Here are density and volume per atom for 8 crystals of two elements. The calculations used PET-MAD-S 1.6+D3(BJ) and were carried out in UPET. Unlike the other columns, the mean atomic mass needs no calculation. It is fixed by the formula.

```
crystal          density (g/cm³)  mean atomic mass (u)  volume per atom (Å³)
In2Se3 (Pnma)              5.239                 93.31                  29.6
ZnSe (wurtzite)            5.354                 72.18                  22.4
CaSe2 (I4/mmm)             4.206                 66.01                  26.1
In2O3 (Fdd2)               7.625                 55.53                  12.1
BSe (R-3m)                 4.766                 44.89                  15.6
SrC2 (C2/m)                3.232                 37.21                  19.1
B6Sb (R-3m)                4.365                 26.66                  10.1
B6O (R-3m)                 2.667                 11.55                   7.2
```

The mean atomic masses mostly follow the volumes per atom. A crystal with a larger volume per atom usually has a higher mean atomic mass. SrC2 and In2O3 run against this tendency. The volume per atom of SrC2 is larger, at 19.1 Å³ against 12.1 Å³. Yet its mean atomic mass is lower, at 37.21 u against 55.53 u.